Below are 7 crystals that contain gallium. The band gap, density and mean nearest-neighbour distance in the table come from PBE+U calculations run in GPAW 26.7.0.

| crystal | structure | band gap (eV) | density (g/cm³) | mean nearest-neighbour distance (Å) |
|---|---|---|---|---|
| GaCuTeO | P3m1 | 0.00 | 6.0 | 2.209 |
| GaCuO2 | P6_3/mmc | 0.90 | 5.9 | 1.920 |
| GaCuSeO | P3m1 | 0.00 | 5.6 | 2.174 |
| AlGaCu2O4 | P2/m | 1.48 | 5.4 | 1.909 |
| ScGaCu2O4 | P-3m1 | 1.11 | 5.1 | 1.923 |
| GaCuSO | P3m1 | 0.00 | 4.8 | 2.148 |
| GaCuS2 | P6_3/mmc | 0.87 | 4.1 | 2.247 |

- There is a tendency for the band gap to be smaller where the mean nearest-neighbour distance is larger.
- Compare GaCuS2 with GaCuSeO: at 2.247 Å against 2.174 Å, the mean nearest-neighbour distance of GaCuS2 is larger, while its band gap of 0.87 eV is larger than the 0.00 eV of GaCuSeO.
- The extremes of the mean nearest-neighbour distance are GaCuS2 at 2.247 Å and AlGaCu2O4 at 1.909 Å.
- The mean nearest-neighbour distance rises steadily down the group in GaCuSO 2.148 Å, GaCuSeO 2.174 Å, GaCuTeO 2.209 Å.